Table of computed lattice parameter a and heat capacity at 300 K for crystals of space group Pm-3m that contain selenium

We compute the lattice parameter a and heat capacity at 300 K of 9 crystals of space group Pm-3m that contain selenium with PET-OMAD-S, using UPET, and collect the results in the table below. We obtain the mean atomic mass from the chemical formula, not from the calculations.

| crystal | a (Å) | mean atomic mass (u) | isobaric heat capacity at 300 K (J/(K·mol of atoms)) |
|---|---|---|---|
| K8SeS3 | 7.40 | 41 | 24.97 |
| Ba4TeSe3 | 6.67 | 114 | 25.12 |
| Na8SeS3 | 6.58 | 30 | 24.60 |
| Sr3CaSe4 | 6.13 | 77 | 24.67 |
| La4PSe3 | 6.01 | 103 | 24.54 |
| Ca4TeSe3 | 5.99 | 66 | 24.60 |
| La4SeS3 | 5.86 | 91 | 24.74 |
| Li8SeS3 | 5.73 | 19 | 21.84 |
| Sc4SeS3 | 5.21 | 44 | 22.94 |

A higher heat capacity at 300 K mostly goes with a larger lattice parameter a in this set. Compared with Na8SeS3, La4SeS3 has a higher heat capacity at 300 K (24.74 J/(K·mol of atoms) against 24.60 J/(K·mol of atoms)), yet a smaller lattice parameter a (5.86 Å against 6.58 Å), contrary to the trend. Ba4TeSe3 has the highest heat capacity at 300 K in the table (25.12 J/(K·mol of atoms)), and Li8SeS3 has the lowest heat capacity at 300 K (21.84 J/(K·mol of atoms)). The heat capacity at 300 K grows steadily through Li8SeS3 21.84 J/(K·mol of atoms), Na8SeS3 24.60 J/(K·mol of atoms), K8SeS3 24.97 J/(K·mol of atoms), where a single element descends its group.